Using VASP with AM05, we calculated the density and mean nearest-neighbour distance for 10 crystals of space group P4/mmm that contain germanium. The table shows what came out.

```
crystal    density (g/cm³)  mean nearest-neighbour distance (Å)
Ge2SeS               5.226                               2.7301
TiGe2SnO6            5.557                               2.0879
Ge2TeSe              6.133                               2.8761
HfGeSO2              6.378                               2.2772
GeSnTe2              6.477                               3.0581
Ba2ZrGeO6            6.644                               2.1346
Co2SiGe              8.114                               2.4013
Pd2SiGe              8.920                               2.6083
AlRu2Ge              9.516                               2.5764
Pt2SiGe             13.441                               2.6274
```

The density does not follow the mean nearest-neighbour distance in any obvious direction for this set. A similar mean nearest-neighbour distance does not mean a similar density: Pd2SiGe has 2.6083 Å and Pt2SiGe has 2.6274 Å, but their densities are 8.920 g/cm³ and 13.441 g/cm³.